Calculations with PBEsol in GPAW 26.7.0 gave density, lattice parameter a and band gap for 8 crystals of space group P6_3mc that contain phosphorus. The table collects the results. Mean atomic masses come from the chemical formula alone.

```
crystal  density (g/cm³)  mean atomic mass (u)  a (Å)  band gap (eV)
In3As2P            5.361                    88   4.24           0.00
KSnP               3.640                    63   3.96           0.89
K5AuAsP            3.179                    62   5.64           0.48
Ga2InP3            4.343                    58   3.95           0.90
LiAlPI             3.088                    48   4.25           0.00
LiAlPBr            2.492                    36   4.19           0.00
K2NaP              1.773                    33   5.54           0.26
CaAlPO             2.730                    29   3.79           2.25
```

Of the crystals in the table, In3As2P has the highest density, at 5.361 g/cm³. The lowest density belongs to K2NaP, at 1.773 g/cm³. In most pairs of crystals, the one with the higher density also has the higher mean atomic mass. Compare Ga2InP3 with KSnP. The density of Ga2InP3 is higher: 4.343 g/cm³ against 3.640 g/cm³. The mean atomic mass of Ga2InP3 is lower: 58 u against 63 u. Density is mean atomic mass over volume per atom. The atoms of KSnP are heavier than those of Ga2InP3. They also take up more room, 28.70 Å³ against 22.12 Å³. The larger volume makes KSnP the less dense of the two.